The table below lists the Young's modulus and longitudinal speed of sound of 12 crystals that contain ruthenium, all calculated with r2SCAN in the unnamed plane-wave code.

```
crystal	structure	Young's modulus (GPa)	longitudinal speed of sound (km/s)
Ru2Ge3	I4/mmm	185.94	5.253
ScRu	CsCl type	151.38	5.521
TaAlCoRu	P4mm	265.48	5.702
ZrRu	CsCl type	229.75	5.800
TiPtRuSi2	I-4m2	197.17	5.811
ThRu3B2	P6/mmm	286.04	5.833
PtRhRu2	P4mm	431.80	5.981
TiAlIrRu	P4mm	306.23	6.032
Nb2RuMo	P4/mmm	259.97	6.143
IrRuO4	I4_1md	288.25	6.810
NiRuSi2	P2_1	277.15	7.061
Zr3RuN4	I4/mmm	298.14	7.357
```

At the upper end of the longitudinal speed of sound range is Zr3RuN4, with 7.357 km/s. At the lower end is Ru2Ge3, with 5.253 km/s. Crystals with a higher longitudinal speed of sound tend to have a higher Young's modulus as well, though not in every case. An example that goes the other way: the longitudinal speed of sound of NiRuSi2 (7.061 km/s) is higher than that of PtRhRu2 (5.981 km/s), and still NiRuSi2 has a lower Young's modulus, 277.15 GPa compared with 431.80 GPa. Although PtRhRu2 and TiAlIrRu match closely in longitudinal speed of sound, at 5.981 km/s and 6.032 km/s, they differ clearly in Young's modulus, at 431.80 GPa and 306.23 GPa.

These calculations cover properties, not whether a crystal can be made, and some of the crystals listed are purely hypothetical.